We now look at 9 crystals of space group Imm2 that contain nitrogen. Their volume per atom and density, as given below, come from SevenNet-l3i5+D3(BJ) calculations carried out in SevenNet. Unlike the other columns, the mean atomic mass needs no calculation of the crystal. The formula fixes it.

| crystal | volume per atom (Å³) | density (g/cm³) | mean atomic mass (u) |
|---|---|---|---|
| In7As3P3N | 24.917 | 5.4 | 81 |
| YScAl3N5 | 10.294 | 4.6 | 28 |
| ScAlInN3 | 10.809 | 5.9 | 38 |
| Si3Sn3N8 | 10.879 | 6.0 | 39 |
| YSc3AlN5 | 11.392 | 4.7 | 32 |
| GaIn2N3 | 14.274 | 6.6 | 57 |
| AlGaInN3 | 12.437 | 5.6 | 42 |
| YScAlN3 | 11.511 | 4.9 | 34 |
| AlIn2N3 | 13.788 | 6.0 | 50 |

There is a general tendency for the density to be higher in crystals whose mean atomic mass is higher. Not every pair follows this. Although In7As3P3N has a higher mean atomic mass than Si3Sn3N8 (81 u against 39 u), its density is lower (5.4 g/cm³ against 6.0 g/cm³). At first sight it may seem odd that In7As3P3N is less dense than Si3Sn3N8 although its atoms are heavier. The explanation is that they take up more room, with a volume per atom of 24.917 Å³ against 10.879 Å³. Since density is mean atomic mass divided by volume per atom, this is the whole reason. The mean density is 4.7 g/cm³ among the 3 crystals that contain yttrium and 5.9 g/cm³ among the rest.

We should keep in mind that these results do not show whether each crystal can be made. Some are known only from calculations.